For 10 films that contain oxygen, the table lists ionisation energy, band gap and electron affinity as calculated at the vdW-DF-C09 level in SIESTA. I took the structures from an earlier relaxation at the PBE level.

| crystal | crystal structure | film | ionisation energy (eV) | band gap (eV) | electron affinity (eV) |
|---|---|---|---|---|---|
| Sr2ZrTiO6(100) | I4/m | 8.5 Å | 5.866 | 2.86 | 3.0 |
| ZrTiO4(001) | P2/c | 10.3 Å | 6.001 | 2.27 | 3.7 |
| CdSn2O3(100) | C2/m | 9.1 Å | 4.449 | 1.52 | 2.9 |
| TaNO(001) | P2_1/c | 5.2 Å | 6.293 | 1.71 | 4.6 |
| LaTaO4(010) | Cmc2_1 | 22.5 Å | 6.034 | 3.17 | 2.9 |
| HfO2(001) | rutile | 14.6 Å | 5.438 | 3.51 | 1.9 |
| SiGeO4(001) | P2/c | 4.7 Å | 7.796 | 3.46 | 4.3 |
| ZrHfO4(100) | I-4m2 | 4.0 Å | 7.214 | 4.36 | 2.9 |
| Cu2O(111) | Pn-3m | 5.0 Å | 5.334 | 0.79 | 4.5 |
| CrAuO2(11-20) | R-3m | 9.1 Å | 4.446 | 0.20 | 4.2 |

I see a general tendency for ionisation energy and band gap to increase together. TaNO(001) and HfO2(001) go against this: TaNO(001) has the higher ionisation energy of the two (6.293 eV against 5.438 eV), yet its band gap is smaller (1.71 eV against 3.51 eV). HfO2(001) and Cu2O(111) have nearly the same ionisation energy (5.438 eV and 5.334 eV) but clearly different band gap (3.51 eV and 0.79 eV). ZrHfO4(100) has the largest band gap in the table, at 4.36 eV, and CrAuO2(11-20) the smallest, at 0.20 eV.